Here are 9 crystals of space group Cm with their Young's modulus, density and transverse speed of sound. The values come from MACE-MPA-0 calculations run in MACE 0.3.16.

```
crystal	Young's modulus (GPa)	density (g/cm³)	transverse speed of sound (km/s)
Ti4Al3Si5	214.5	3.86	4.77
MgBeO2	162.7	2.85	4.66
Co2NiRuSi8	103.8	5.11	2.69
Ni3Au2Sb2	80.1	11.22	1.61
Si4Ge4SnPb3	50.9	5.83	1.81
MnZnCd2S4	48.3	4.16	2.07
KZrTiSnO6	47.1	3.11	2.39
Cd6TeSe5	35.6	5.29	1.58
Cs4TeSe5	14.4	4.18	1.15
```

Crystals with a higher Young's modulus mostly have a higher transverse speed of sound as well, though not in every case. This does not hold for Ni3Au2Sb2 and KZrTiSnO6, though: the Young's modulus of Ni3Au2Sb2 is higher (80.1 GPa compared with 47.1 GPa), yet its transverse speed of sound is lower than that of KZrTiSnO6 (1.61 km/s compared with 2.39 km/s). Of all the crystals here, Cs4TeSe5 has the lowest transverse speed of sound, 1.15 km/s, and Ti4Al3Si5 the highest, 4.77 km/s. One caveat: these calculations say nothing about whether every crystal here can be made, and some are known only on paper.